Crystals that contain phosphorus: formation energy, density and volume per atom

For 11 crystals that contain phosphorus I ran PBE+D3(BJ) calculations in CP2K 2026.2 to get the formation energy, density and volume per atom. The values are in the table. Unlike the other columns, the mean atomic mass is not computed but read off the formula.

| crystal | formation energy (eV/atom) | mean atomic mass (u) | density (g/cm³) | volume per atom (Å³) |
|---|---|---|---|---|
| Al4AsP3 (R3m) | -0.559 | 34.47 | 2.739 | 20.9 |
| Al6PN5 (P3m1) | -1.184 | 21.91 | 3.123 | 11.6 |
| Al3SbP2 (Imm2) | -0.412 | 44.11 | 3.197 | 22.9 |
| Al3Ga2As4P (R3m) | -0.407 | 55.11 | 4.077 | 22.4 |
| Ga2InB2P5 (I-4m2) | -0.137 | 43.08 | 4.141 | 17.3 |
| CdGeP2 (R3m) | 0.050 | 61.75 | 4.430 | 23.1 |
| GaIn2As2P (Imm2) | -0.196 | 80.03 | 5.167 | 25.7 |
| GaIn3Sb2P2 (Amm2) | -0.088 | 89.96 | 5.180 | 28.8 |
| Ga5Sb3AsP (R3m) | -0.160 | 81.98 | 5.214 | 26.1 |
| Ga2In5As6P (R3m) | -0.202 | 85.29 | 5.284 | 26.8 |
| BPTe4 (I222) | 0.331 | 92.03 | 5.438 | 28.1 |

- BPTe4 has the highest formation energy in the table (0.331 eV/atom), and Al6PN5 has the lowest formation energy (-1.184 eV/atom).
- Where the density is higher, the formation energy is usually higher too. The rule is not strict.
- Ga2In5As6P and CdGeP2 do not fit the trend: density 5.284 g/cm³ against 4.430 g/cm³, yet formation energy -0.202 eV/atom against 0.050 eV/atom, so the formation energy of Ga2In5As6P is lower.
- Averaged over the 4 crystals that contain aluminium, the formation energy is -0.640 eV/atom. For the rest it is -0.057 eV/atom.

Some of these crystals exist only on paper, and nothing in these calculations tells me whether they can be made.